Computed density of states near the Fermi level, density and volume per atom: crystals of space group P-3m1 that contain carbon

For 6 crystals of space group P-3m1 that contain carbon, density of states near the Fermi level, density and volume per atom were calculated with rSCAN in VASP and are tabulated below. The mean atomic mass is taken from the formula rather than computed.

\begin{tabular}{lrrrr}
\hline
crystal & DOS within 0.2 eV of the Fermi level (states/eV per atom) & density (g/cm³) & mean atomic mass (u) & volume per atom (Å³) \\
\hline
MgSc2C2 & 0.046 & 3.440 & 27.65 & 13.3 \\
VMoC2 & 0.759 & 7.178 & 42.73 & 9.9 \\
Lu2MgC2 & 0.040 & 8.790 & 79.65 & 15.0 \\
MgTl2C2 & 0.263 & 8.987 & 91.42 & 16.9 \\
WMoC2 & 0.323 & 12.036 & 75.95 & 10.5 \\
Ta2NbC3 & 0.314 & 12.127 & 81.81 & 11.2 \\
\hline
\end{tabular}

Values of volume per atom run from 9.9 Å³ (VMoC2) up to 16.9 Å³ (MgTl2C2). Where the density of states near the Fermi level is higher, the volume per atom is usually smaller. One case against the tendency is MgTl2C2 versus MgSc2C2: density of states near the Fermi level 0.263 states/eV per atom against 0.046 states/eV per atom, but volume per atom 16.9 Å³ against 13.3 Å³, so the volume per atom of MgTl2C2 is larger. Averaged over the 3 crystals that contain magnesium, the volume per atom is 15.1 Å³. For the rest it is 10.5 Å³.